**Crystals of space group P6_3/mmc that contain oxygen and their entropy at 298 K, Poisson's ratio, c-axis thermal expansion coefficient at 300 K and lattice parameter a**

The following table gives calculated values for the entropy at 298 K, Poisson's ratio, c-axis thermal expansion coefficient at 300 K and lattice parameter a of 14 crystals of space group P6_3/mmc that contain oxygen. All values come from PET-OMAD-S calculations performed in UPET.

```
crystal,entropy at 298 K (J/(K·mol of atoms)),Poisson's ratio,c-axis thermal expansion coefficient at 300 K (×10⁻⁶/K),a (Å)
LiO,15,0.22,16,3.1214
LiNbO2,15,0.22,22,2.8921
AlInO3,16,0.30,4,3.2566
AlCuO2,17,0.31,-1,2.8514
AlAgO2,18,0.33,4,2.8818
CoAgO2,19,0.34,4,2.8397
GaInO3,19,0.31,4,3.3294
KNbO2,20,0.24,14,2.9945
ScInO3,20,0.33,7,3.4251
GaCuO2,22,0.35,-1,2.9715
GaAuO2,23,0.34,5,2.9973
YCuO2,24,0.31,12,3.5133
InAuO2,27,0.37,3,3.3125
BaO,35,0.38,18,4.4975
```

As a rule, those crystals whose Poisson's ratio is higher also have an entropy at 298 K that is higher. Not every crystal fits. CoAgO2 has a higher Poisson's ratio than YCuO2 (0.34 against 0.31), but a lower entropy at 298 K (19 J/(K·mol of atoms) against 24 J/(K·mol of atoms)).